This table holds calculated mean nearest-neighbour distance and surface energy for 11 films that contain tantalum. The method is SevenNet-0, the program SevenNet 0.13.0.

| crystal | crystal structure | film | mean nearest-neighbour distance (Å) | surface energy (J/m²) |
|---|---|---|---|---|
| TaW(100) | Cmmm | 8.1 Å | 2.73 | 3.3 |
| TaW6(001) | C2/m | 21.1 Å | 2.69 | 4.0 |
| ZrTa2Ga9(100) | C2/m | 13.8 Å | 2.68 | 0.9 |
| Ta5RuW4(110) | P4/mmm | 4.5 Å | 2.60 | 2.5 |
| TaNi3(100) | Pmmn | 8.5 Å | 2.52 | 1.8 |
| TaNb2P3(11-20) | P-6m2 | 10.0 Å | 2.50 | 1.8 |
| TaNb2C3(001) | Immm | 9.5 Å | 2.18 | 2.8 |
| Ta2NbC3(10-10) | P-3m1 | 5.4 Å | 2.08 | 3.2 |
| TaBiO4(110) | I4_1/amd | 7.9 Å | 1.95 | 0.6 |
| Ta2O5(010) | Pmmn | 19.7 Å | 1.93 | 0.6 |
| Li4TaAlO6(010) | Amm2 | 10.3 Å | 1.87 | 0.5 |

At 2.73 Å, the mean nearest-neighbour distance of TaW(100) is the largest in the table. At 1.87 Å, that of Li4TaAlO6(010) is the smallest. The surface energy mostly rises with the mean nearest-neighbour distance: a larger mean nearest-neighbour distance tends to mean a higher surface energy. Exceptions exist. For ZrTa2Ga9(100), the mean nearest-neighbour distance is 2.68 Å and the surface energy 0.9 J/m², for Ta2NbC3(10-10) they are 2.08 Å and 3.2 J/m², so the mean nearest-neighbour distance of ZrTa2Ga9(100) is larger while its surface energy is lower. TaW6(001) and ZrTa2Ga9(100) have nearly the same mean nearest-neighbour distance, 2.69 Å and 2.68 Å, but clearly different surface energies, 4.0 J/m² and 0.9 J/m².